## The minimum direct gaps of crystals that contain cadmium

Collected here are the minimum direct gaps of 9 crystals that contain cadmium, as obtained from HSEsol calculations in VASP 6.6.1. The crystal structures had been relaxed beforehand with PBEsol. No calculation is needed for the mean atomic mass, which is given by the formula.

```
crystal    structure  minimum direct gap (eV)  mean atomic mass (u)
TiCdN2          R-3m                     2.20                 47.07
Cd4SiSnO8        I-4                     2.44                 51.74
ZnCdO2        Pmc2_1                     1.46                 52.45
CdHgS2         P-4m2                     1.15                 94.28
Cd2TeSe         P3m1                     0.97                107.85
Ga2CdTe4         I-4                     1.83                108.89
Cd3Te2Se        P3m1                     1.01                111.90
HgCdSe2         P3m1                     0.49                117.74
CdHgTeSe         R3m                     0.31                129.89
```

The minimum direct gap spans from 0.31 eV for CdHgTeSe up to 2.44 eV for Cd4SiSnO8. Where the minimum direct gap is larger, the mean atomic mass is mostly lower. Ga2CdTe4 and CdHgS2 run against this tendency: the minimum direct gap of Ga2CdTe4 is larger (1.83 eV against 1.15 eV), yet its mean atomic mass is higher (108.89 u against 94.28 u).